## Computed minimum direct gaps for crystals of space group P-3m1

This table gives calculated values, not measured ones: the minimum direct gaps of 10 crystals of space group P-3m1, obtained with vdW-DF in SIESTA. Before these calculations, we relax all crystal structures with PBE+D3(BJ). Unlike the other columns, the mean atomic mass requires no calculation beyond the formula.

```
crystal,mean atomic mass (u),minimum direct gap (eV)
Al2SeS,41,2.6
Pd3P2S8,49,1.6
Zr2Hf3S10,69,1.4
Ga2SeS,63,1.3
WMoSe4,99,1.3
MgB2I8,96,0.9
In2SeS,85,0.6
CdB2I8,104,0.6
TiSn2S6,53,0.6
ZnB2I8,100,0.5
```

Where the mean atomic mass is higher, the minimum direct gap is mostly smaller. WMoSe4 departs from this tendency: its mean atomic mass is higher than that of TiSn2S6 (99 u against 53 u), yet its minimum direct gap is larger (1.3 eV against 0.6 eV). For the 3 crystals that contain boron, the mean minimum direct gap comes to 0.7 eV. The remaining crystals average 1.3 eV. The largest minimum direct gap belongs to Al2SeS (2.6 eV), the smallest to ZnB2I8 (0.5 eV). In the series Al2SeS 2.6 eV, Ga2SeS 1.3 eV, In2SeS 0.6 eV, one element moves down its group from entry to entry, and the minimum direct gap decreases every time.